Table of mean nearest-neighbour distance, bulk modulus and Young's modulus for crystals of space group Cm

The table below lists the mean nearest-neighbour distance, bulk modulus and Young's modulus of 12 crystals of space group Cm. All values were calculated with SevenNet-l3i5 in SevenNet.

\begin{tabular}{lrrr}
\hline
crystal & mean nearest-neighbour distance (Å) & bulk modulus (GPa) & Young's modulus (GPa) \\
\hline
MgZnSi2GeO8 & 1.726 & 96 & 142 \\
MnAlGaFeF10 & 1.879 & 84 & 99 \\
MgZn6CdO8 & 2.011 & 121 & 97 \\
Zn3CdO4 & 2.029 & 119 & 86 \\
Cr3WMo2N6 & 2.058 & 267 & 326 \\
CrW2MoN4 & 2.112 & 321 & 324 \\
Mg3ZnSe4 & 2.543 & 47 & 46 \\
AlIn4SbAs4 & 2.619 & 50 & 56 \\
W3Si5Ge & 2.624 & 219 & 251 \\
WMoSi2Ge2 & 2.662 & 203 & 221 \\
ZnCd5Te3Se3 & 2.697 & 39 & 35 \\
Bi5SbAs6 & 2.719 & 26 & 25 \\
\hline
\end{tabular}

Of all crystals in the table, CrW2MoN4 has the highest bulk modulus, at 321 GPa, and Bi5SbAs6 the lowest, at 26 GPa. The bulk modulus and the Young's modulus move mostly in the same direction: a higher bulk modulus usually goes with a higher Young's modulus. Compare MgZn6CdO8 with MgZnSi2GeO8: although MgZn6CdO8 has the higher bulk modulus, 121 GPa as opposed to 96 GPa, its Young's modulus (97 GPa) is lower than that of MgZnSi2GeO8 (142 GPa). Splitting the table into the 4 crystals that contain tungsten and the rest gives mean bulk modulus values of 252 GPa and 73 GPa.